### Calculated maximum zone-centre phonon frequency without LO shift and formation energy of crystals of three elements

For 11 crystals of three elements, the table gives maximum zone-centre phonon frequency without LO shift and formation energy as calculated with PBE in Quantum ESPRESSO 7.5.

| crystal | structure | max. phonon at Γ, no LO shift (cm⁻¹) | formation energy (eV/atom) |
|---|---|---|---|
| LiScF4 | R-3m | 477.55 | -3.494 |
| TiSiO4 | P-42_1m | 835.28 | -2.741 |
| YSc2N3 | P-3m1 | 605.14 | -1.812 |
| MgPtO2 | R-3m | 725.55 | -1.416 |
| MgCdSe2 | R3m | 269.84 | -0.931 |
| Nb2AsP | Cm | 377.72 | -0.856 |
| ZnPbCl6 | R-3 | 245.30 | -0.762 |
| ZrIrSi3 | I4mm | 464.28 | -0.530 |
| ZnIr2B2 | I4/mmm | 709.08 | -0.302 |
| Hf2Si3C5 | R3m | 844.03 | -0.064 |
| Zn2PbN2 | P-3m1 | 345.36 | 0.375 |

At 844.03 cm⁻¹, the maximum zone-centre phonon frequency without LO shift of Hf2Si3C5 is the highest in the table. At 245.30 cm⁻¹, that of ZnPbCl6 is the lowest. No clear link between formation energy and maximum zone-centre phonon frequency without LO shift appears in these data. Averaged over the 3 crystals that contain silicon, the maximum zone-centre phonon frequency without LO shift is 714.53 cm⁻¹, against 469.44 cm⁻¹ for the others.